# Data on crystals that contain sodium: band gaps

Calculated with PBEsol in Quantum ESPRESSO, the band gaps of 8 crystals that contain sodium are set out below. Before these calculations, the crystal structures were relaxed with PBE. The column of mean atomic mass follows directly from each formula rather than from the calculations.

| crystal | structure | mean atomic mass (u) | band gap (eV) |
|---|---|---|---|
| Na2WSe4 | spinel | 78.0 | 1.232 |
| Na4ZrCO6 | C2 | 24.3 | 3.426 |
| NaInS | P4/mmm | 56.6 | 0.000 |
| Na3CuBr4 | P-43m | 56.5 | 1.657 |
| NaBi | P4/mmm | 116.0 | 0.000 |
| NaLi3C2O6 | C2/m | 13.7 | 3.905 |
| BaNaAgSnSe4 | C2 | 87.8 | 0.596 |
| Na2BrCl | R-3m | 40.3 | 4.028 |

The mean atomic masses and band gaps broadly run in opposite directions: crystals with a higher mean atomic mass mostly show a smaller band gap. BaNaAgSnSe4 is an exception: its mean atomic mass is higher than that of NaInS (87.8 u against 56.6 u), yet its band gap is larger (0.596 eV against 0.000 eV).